## Band gaps of crystals that contain cadmium

The table lists the band gaps of 10 crystals that contain cadmium, calculated with PBE+D3(BJ) in GPAW. The crystal structures were relaxed with PBEsol beforehand. Mean atomic masses come from the chemical formulas, not from the calculations.

| crystal | structure | mean atomic mass (u) | band gap (eV) |
|---|---|---|---|
| MgCdTe2 | I-42d | 97.98 | 1.62 |
| Zn2CdSe2S | P3m1 | 72.20 | 1.23 |
| MgCd2HgS4 | Cm | 72.24 | 1.20 |
| CdHgSnS4 | I-4 | 79.99 | 1.04 |
| Mg2ZnCdS4 | P4mm | 44.33 | 0.67 |
| NaCdP | P6_3mc | 55.46 | 0.19 |
| CdO | wurtzite | 64.20 | 0.00 |
| Zn2CdAs2 | P-42m | 78.60 | 0.00 |
| Cd3Cu5 | Pmm2 | 81.87 | 0.00 |
| CdHgTeS | P3m1 | 118.16 | 0.00 |

The mean atomic mass hardly separates CdHgSnS4 from Zn2CdAs2 (79.99 u against 78.60 u), while the band gap does (1.04 eV against 0.00 eV). In this table, the mean atomic mass and the band gap show no clear relation. Crystals that contain magnesium, 3 in number, average 1.16 eV in band gap. The remaining ones average 0.35 eV.